**Maximum shift of a host atom and outward shift of the neighbours across point defects in crystals that contain silicon**

What follows are the calculated maximum shift of a host atom and outward shift of the neighbours of 11 point defects in crystals that contain silicon. The method was LDA, and the program was SIESTA.

| crystal | crystal structure | defect | max. shift of a host atom (Å) | mean outward shift of neighbours (Å) |
|---|---|---|---|---|
| Zn4SiGeO8 | I-4 | O vacancy (next to 1 Si), cell of 27 atoms | 0.39 | -0.14 |
| SiC | P3m1 | Si vacancy (site 1 of 5), cell of 39 atoms | 0.29 | 0.24 |
| SiSn3O8 | Cmmm | O vacancy (next to 3 Sn), cell of 23 atoms | 0.26 | -0.12 |
| Si3SnO8 | Cmmm | Si vacancy (site 1 of 2), cell of 23 atoms | 0.25 | 0.13 |
| Si7Sn | P-43m | Sn-on-Si antisite (next to 4 Si), cell of 32 atoms | 0.18 | 0.18 |
| SiGe5N8 | R-3m | N vacancy (next to 4 Ge), cell of 27 atoms | 0.16 | -0.03 |
| SiO2 | P4_2/mnm | Si vacancy, cell of 23 atoms | 0.12 | 0.09 |
| Mg8SiGe3 | Pm-3m | Mg vacancy, cell of 23 atoms | 0.12 | 0.03 |
| SiGeO4 | Cmmm | Si-on-Ge antisite, −2.25% biaxial strain in the (001) plane, cell of 24 atoms | 0.09 | -0.07 |
| Si3N4 | I-43d | N vacancy, cell of 27 atoms | 0.08 | -0.07 |
| HfPtSi | half-Heusler | Si vacancy, cell of 23 atoms | 0.07 | 0.07 |

At the top of the maximum shift of a host atom scale sits the O vacancy in Zn4SiGeO8, with 0.39 Å. At the bottom sits the Si vacancy in HfPtSi, with 0.07 Å. Knowing the outward shift of the neighbours of a crystal here says little about its maximum shift of a host atom.